The table below lists the band gap, ionisation energy and electron affinity of 6 films that contain oxygen, all calculated with HSE06@PBE in GPAW. The structures themselves come from an earlier relaxation with PBE, not from the method used for the properties.

| crystal | crystal structure | film | band gap (eV) | ionisation energy (eV) | electron affinity (eV) |
|---|---|---|---|---|---|
| BaWO4(001) | I4_1/a | 9.7 Å | 6.3 | 8.161 | 1.9 |
| HfO2(001) | P2_1/c | 10.6 Å | 6.1 | 8.433 | 2.3 |
| Li2TaNbO6(010) | Amm2 | 13.3 Å | 5.3 | 8.836 | 3.5 |
| MgZn2O3(010) | Imm2 | 4.9 Å | 3.5 | 7.339 | 3.8 |
| Ag2CO3(001) | P2_1/m | 5.0 Å | 2.9 | 6.939 | 4.0 |
| AlAgO2(11-20) | R-3m | 7.3 Å | 2.7 | 6.301 | 3.6 |

Ag2CO3(001) stands out with the largest electron affinity in the table (4.0 eV), while the smallest electron affinity belongs to BaWO4(001) (1.9 eV). Crystals with a larger band gap tend to have a smaller electron affinity, although the trend is not strict. One exception is worth pointing out: MgZn2O3(010) has a larger band gap than AlAgO2(11-20) (3.5 eV against 2.7 eV), but its electron affinity is larger, 3.8 eV compared with 3.6 eV.